## Crystals that contain sodium: band gaps

For 14 crystals that contain sodium, the table gives the band gaps that GPAW yields at the r2SCAN level. We derive the mean atomic mass from the formula, not from the calculations.

| crystal | structure | mean atomic mass (u) | band gap (eV) |
|---|---|---|---|
| NaLaPb2O6 | P4/mmm | 67.23 | 0.00 |
| NaHg | R-3m | 111.79 | 0.00 |
| NaAlPt3 | P6/mmm | 127.04 | 0.00 |
| NaAs2 | cubic Laves | 57.61 | 0.00 |
| NaLiTaNbSe6 | Cm | 77.76 | 1.06 |
| NaIn2AgSe4 | I-4 | 84.55 | 1.09 |
| NaLaCo4O8 | F-43m | 37.54 | 1.76 |
| Cs2NaBiI6 | Fm-3m | 125.92 | 2.55 |
| KNaSe | half-Heusler | 47.02 | 2.56 |
| Na3SbO4 | I-43m | 31.84 | 2.93 |
| Na3ScI4F2 | I4/mmm | 65.95 | 2.99 |
| Rb3NaH4 | Fmm2 | 35.43 | 3.06 |
| K3NaH4 | Pmmm | 18.04 | 3.34 |
| Rb2NaScF6 | Fm-3m | 35.29 | 7.76 |

Despite a similar band gap, 2.55 eV for Cs2NaBiI6 and 2.56 eV for KNaSe, the two differ clearly in the mean atomic mass: 125.92 u against 47.02 u. A larger band gap tends to go with a lower mean atomic mass in this set.

Cs2NaBiI6 and NaAs2 run against this tendency: Cs2NaBiI6 has the larger band gap of the two (2.55 eV against 0.00 eV), yet its mean atomic mass, 125.92 u, is higher than that of NaAs2, 57.61 u. The tendency also fails for Na3ScI4F2 and NaLaCo4O8. Here Na3ScI4F2 reaches 2.99 eV in band gap against 1.76 eV for NaLaCo4O8, so its band gap is larger, yet its mean atomic mass is higher, with 65.95 u against 37.54 u.